Each row gives one of 6 films that contain copper. The columns hold the mean nearest-neighbour distance and surface energy, as calculated with r2SCAN+SOC in the unnamed code.

| crystal | crystal structure | film | mean nearest-neighbour distance (Å) | surface energy (J/m²) |
|---|---|---|---|---|
| Cu2SnTe3(010) | Imm2 | 19.3 Å | 2.587 | 0.300 |
| YCu2Si2(100) | I4/mmm | 3.9 Å | 2.451 | 1.698 |
| TaAlCu2(110) | P4/mmm | 6.1 Å | 2.536 | 2.007 |
| CuAuSn(100) | I4/mmm | 4.1 Å | 2.592 | 0.908 |
| ZnGaCuIr(100) | I-4m2 | 9.5 Å | 2.537 | 1.608 |
| Cu3Sn(001) | Pmmn | 9.6 Å | 2.571 | 0.871 |

Where the surface energy is higher, the mean nearest-neighbour distance is mostly smaller. TaAlCu2(110) and YCu2Si2(100) do not fit the tendency. The surface energy is 2.007 J/m² for TaAlCu2(110) and 1.698 J/m² for YCu2Si2(100). The mean nearest-neighbour distance is 2.536 Å for TaAlCu2(110) and 2.451 Å for YCu2Si2(100), so the mean nearest-neighbour distance of TaAlCu2(110) is larger. Of all entries, TaAlCu2(110) shows the highest surface energy (2.007 J/m²). The lowest surface energy belongs to Cu2SnTe3(010) (0.300 J/m²). The mean surface energy is 0.693 J/m² for the 3 crystals that contain tin. It is 1.771 J/m² for the remaining ones.